# Calculated distance to the site's neighbours, change in volume per atom and gap between filled and empty levels of point defects in crystals that contain boron

This step of the workflow collects the distance to the site's neighbours, change in volume per atom and gap between filled and empty levels of 6 point defects in crystals that contain boron, each calculated with LDA using Quantum ESPRESSO.

```
crystal    crystal structure                                           defect  mean distance to neighbours (Å)  change in volume (%)  gap between filled and empty levels (eV)
BPS4                    I222  25% Ge, +2.4% biaxial strain in the (001) plane                            2.213                -0.747                                      0.00
B2SbAs                   R3m                                          14.3% S                            2.056                -0.882                                      0.00
B2PN                   P-4m2                                           25% Si                            2.038                12.211                                      0.00
NbBO4               I4_1/amd                        W-doped, cell of 36 atoms                            2.035                 0.078                                      0.19
AlB5N6                    Cm                        P-doped, cell of 48 atoms                            1.832                 3.421                                      3.90
CsZnBP2O8                P-1                       As-doped, cell of 26 atoms                            1.709                 1.987                                      4.42
```

The gap between filled and empty levels mostly runs against the distance to the site's neighbours, so that a larger distance to the site's neighbours tends to come with a smaller gap between filled and empty levels.